### Computed lattice parameter a, formation energy and maximum atomic spin moment for crystals of space group P-6c2 that contain oxygen

The lattice parameter a, formation energy and maximum atomic spin moment shown here for 12 crystals of space group P-6c2 that contain oxygen were not measured but calculated, with PBE+U as implemented in VASP. The mean atomic mass given in the table was not a result of the calculations but followed directly from the chemical formula.

| crystal | a (Å) | formation energy (eV/atom) | max. spin moment of an atom (μB) | mean atomic mass (u) |
|---|---|---|---|---|
| NaNiAs3O9 | 6.864 | -1.66 | 1.8 | 32.2 |
| CsFeAs3O9 | 7.297 | -1.71 | 4.2 | 39.8 |
| NaFeAs3O9 | 6.926 | -1.71 | 3.8 | 32.0 |
| RbMnAs3O9 | 7.204 | -1.84 | 4.6 | 36.4 |
| VTlGe3O9 | 7.022 | -2.02 | 0.0 | 44.1 |
| KVGe3O9 | 6.975 | -2.16 | 0.0 | 32.3 |
| CsVGe3O9 | 7.148 | -2.16 | 0.0 | 39.0 |
| SrVGe3O9 | 6.740 | -2.39 | 1.0 | 35.7 |
| CsNiP3O9 | 6.880 | -2.50 | 1.9 | 30.6 |
| NaFeP3O9 | 6.600 | -2.54 | 3.8 | 22.6 |
| NaMnP3O9 | 6.608 | -2.62 | 4.7 | 22.5 |
| CsMnP3O9 | 7.012 | -2.65 | 4.7 | 30.3 |

The lattice parameter a was largest for CsFeAs3O9, at 7.297 Å, and smallest for NaFeP3O9, at 6.600 Å. In most cases, a larger lattice parameter a was accompanied by a higher mean atomic mass. A comparison of CsMnP3O9 and SrVGe3O9 gave a contrary result: CsMnP3O9 had a larger lattice parameter a (7.012 Å, against 6.740 Å for SrVGe3O9), but its mean atomic mass was lower (30.3 u, against 35.7 u). The lattice parameter a was almost equal for VTlGe3O9 (7.022 Å) and CsMnP3O9 (7.012 Å), whereas the mean atomic mass was 44.1 u for the former and 30.3 u for the latter.